Calculated mean nearest-neighbour distance and formation energy for crystals of space group Cmmm

The mean nearest-neighbour distance and formation energy shown for these 16 crystals of space group Cmmm come from LDA calculations run in Quantum ESPRESSO. The column of mean atomic mass is taken from the formula of each crystal.

| crystal | mean nearest-neighbour distance (Å) | formation energy (eV/atom) | mean atomic mass (u) |
|---|---|---|---|
| Mn2FeNi3 | 2.34 | 0.035 | 57.0 |
| WMo | 2.70 | -0.011 | 139.9 |
| TiMo | 2.61 | -0.119 | 71.9 |
| Al3Cu5 | 2.46 | -0.219 | 49.8 |
| Al2Co | 2.45 | -0.355 | 37.6 |
| SrCaCu4Si4 | 2.50 | -0.448 | 49.4 |
| TiAl2 | 2.68 | -0.459 | 33.9 |
| ZrSi | 2.72 | -0.644 | 59.7 |
| AlWS4 | 2.33 | -0.731 | 56.5 |
| ScHfNi4Si4 | 2.35 | -0.856 | 57.1 |
| ZrHfCo4Si4 | 2.33 | -0.884 | 61.8 |
| Sr2CaPb3O9 | 2.19 | -1.898 | 65.4 |
| VRuO4 | 1.88 | -2.071 | 36.0 |
| NbRuO4 | 1.98 | -2.181 | 43.0 |
| TaRuO4 | 1.97 | -2.282 | 57.7 |
| MgZnF4 | 1.96 | -3.128 | 27.6 |

- Of the crystals listed, ZrSi has the largest mean nearest-neighbour distance, at 2.72 Å, and VRuO4 the smallest, at 1.88 Å.
- As a rule, the mean nearest-neighbour distance is larger where the formation energy is higher, with some exceptions.
- One exception is Mn2FeNi3. It has a higher formation energy than ZrSi, 0.035 eV/atom against -0.644 eV/atom, but a smaller mean nearest-neighbour distance, 2.34 Å against 2.72 Å.